**Films that contain titanium compared by work function and density of states near the Fermi level**

The following table gives calculated work function and density of states near the Fermi level for 8 films that contain titanium. The calculations used PBEsol and were carried out in SIESTA. Keep in mind that the geometries come from an earlier relaxation with PBE.

```
crystal       crystal structure                     film  work function (eV)  DOS within 0.2 eV of the Fermi level (states/eV per atom)
TiW(010)                   Cmmm                   11.4 Å                4.11                                                        1.4
TiCu(001)                     –  12 Å, Ti at the surface                3.29                                                        1.2
TiNbSi2(100)               Immm                    3.6 Å                3.34                                                        1.1
TiCuGe(100)                Cmcm                    3.8 Å                4.01                                                        0.7
TiNiSi(100)                Pnma                    9.2 Å                4.57                                                        0.7
TiW5(010)                  Cmmm                   13.5 Å                4.70                                                        0.6
TiVSi4(010)                Amm2                    7.0 Å                4.35                                                        0.5
TiV3O8(010)                Immm                    9.7 Å                5.66                                                        0.3
```

The largest work function in the table belongs to TiV3O8(010), and the smallest work function belongs to TiCu(001). In most rows, a larger work function is paired with a lower density of states near the Fermi level. Treat this as a tendency, not a rule. A counterexample: TiW(010) (work function 4.11 eV, density of states near the Fermi level 1.4 states/eV per atom) and TiNbSi2(100) (work function 3.34 eV, density of states near the Fermi level 1.1 states/eV per atom). The work function of TiW(010) is larger, yet its density of states near the Fermi level is higher.